# Crystals of space group Pmm2: volume per atom, band gap and density

We ran PBE+D4 calculations in CP2K for 6 crystals of space group Pmm2, and the table gives their volume per atom, band gap and density.

| crystal | volume per atom (Å³) | band gap (eV) | density (g/cm³) |
|---|---|---|---|
| GaIn3Bi4 | 28.916 | 0.00 | 8.973 |
| AlB3N4 | 9.796 | 2.56 | 2.446 |
| AlInSbAs | 28.740 | 0.18 | 4.889 |
| LaSbI2N2 | 27.517 | 0.00 | 5.456 |
| AlB3As4 | 19.197 | 0.19 | 3.883 |
| AlB3P4 | 16.937 | 0.30 | 2.247 |

The 3 crystals that contain boron have a mean band gap of 1.02 eV. The others average 0.06 eV. There is a tendency for the band gap to be smaller in crystals whose density is higher. An exception appears with AlB3N4 (density 2.446 g/cm³, band gap 2.56 eV) and AlB3P4 (density 2.247 g/cm³, band gap 0.30 eV): the crystal with the higher density, AlB3N4, has the larger band gap.